**Calculated ionisation energy, minimum direct gap and electron affinity for films that contain selenium**

Here 15 films that contain selenium appear with their ionisation energy, minimum direct gap and electron affinity, each computed with HISS using the unnamed code. The calculations start from structures already relaxed with HSE06.

| crystal | crystal structure | film | ionisation energy (eV) | minimum direct gap (eV) | electron affinity (eV) |
|---|---|---|---|---|---|
| CdSn4Se5(110) | I4/m | 13.2 Å | 4.65 | 1.28 | 3.584 |
| Mg2ZnCdSe4(100) | I-42m | 8.9 Å | 6.83 | 1.51 | 5.376 |
| InHgPSe(11-20) | R3m | 12.6 Å | 6.02 | 1.67 | 4.355 |
| ZnInAsSe(11-20) | R3m | 16.7 Å | 5.80 | 1.85 | 3.956 |
| CdHg2Se2S(100) | Cmc2_1 | 12.8 Å | 6.47 | 1.86 | 4.613 |
| Pb7Se2S5(100) | C2/m | 8.2 Å | 5.30 | 1.94 | 3.421 |
| Ba2HfSe4(100) | I4/mmm | 12.8 Å | 5.11 | 1.96 | 3.425 |
| Cd3Hg2SeS4(100) | I-4m2 | 6.3 Å | 6.20 | 2.17 | 4.028 |
| Zn3Hg2Se5(100) | Imm2 | 8.2 Å | 6.43 | 2.39 | 4.041 |
| Ag2SiSe3(100) | Cmc2_1 | 6.0 Å | 6.33 | 3.03 | 3.433 |
| Ag2SeO4(001) | Fddd | 9.4 Å | 8.11 | 3.54 | 4.569 |
| Zn2Cd2SeS3(11-20) | R3m | 4.0 Å | 6.95 | 3.68 | 3.267 |
| SrAlGaSe4(100) | P4/nbm | 7.7 Å | 7.10 | 3.91 | 3.269 |
| Mg2CdSeS2(010) | Cmc2_1 | 7.1 Å | 7.21 | 3.94 | 3.263 |
| ZnSe(11-20) | R3m | 4.0 Å | 6.85 | 3.94 | 2.907 |

Crystals with a larger minimum direct gap mostly have a higher ionisation energy as well. Compare Ba2HfSe4(100) with Mg2ZnCdSe4(100): Ba2HfSe4(100) has the larger minimum direct gap (1.96 eV versus 1.51 eV) but the lower ionisation energy (5.11 eV versus 6.83 eV).